For 9 crystals of space group P31m, the lattice parameter a, density and band gap were calculated with PBE+D3(BJ) using VASP 6.6.1, and the results are given below. Unlike the other columns, the mean atomic mass is determined by the composition alone and does not come from the calculations.

| crystal | a (Å) | density (g/cm³) | band gap (eV) | mean atomic mass (u) |
|---|---|---|---|---|
| Ca6P3Br2Cl | 7.32 | 2.550 | 1.940 | 44.05 |
| Ca6As3Br2Cl | 7.49 | 3.028 | 1.827 | 55.04 |
| Ca6Sb3Br2Cl | 7.95 | 3.234 | 1.472 | 66.75 |
| Ca6Bi3Br2Cl | 8.08 | 4.143 | 1.030 | 88.56 |
| Ge2SnPb3P6 | 6.70 | 5.324 | 0.254 | 89.28 |
| Ga3In9Te2Se9S | 6.92 | 5.385 | 0.247 | 93.36 |
| Ga6In6Te5SeS6 | 6.80 | 5.062 | 0.000 | 84.02 |
| ZrHfBr3Cl3 | 6.60 | 4.471 | 0.000 | 76.97 |
| Pt3Se5S | 6.47 | 9.580 | 0.000 | 112.46 |

For most crystals in the table, a larger band gap is accompanied by a lower density. One deviation is found for Ge2SnPb3P6 and ZrHfBr3Cl3. The band gap is 0.254 eV for Ge2SnPb3P6 and 0.000 eV for ZrHfBr3Cl3, while the density is 5.324 g/cm³ and 4.471 g/cm³, so the density of Ge2SnPb3P6 is higher despite its larger band gap. Of the crystals listed, 4 contain calcium. Their mean band gap is 1.567 eV, against 0.100 eV for the remaining entries. When one element is exchanged for the next heavier member of its group, as in Ca6P3Br2Cl 1.940 eV, Ca6As3Br2Cl 1.827 eV, Ca6Sb3Br2Cl 1.472 eV, Ca6Bi3Br2Cl 1.030 eV, the band gap drops each time.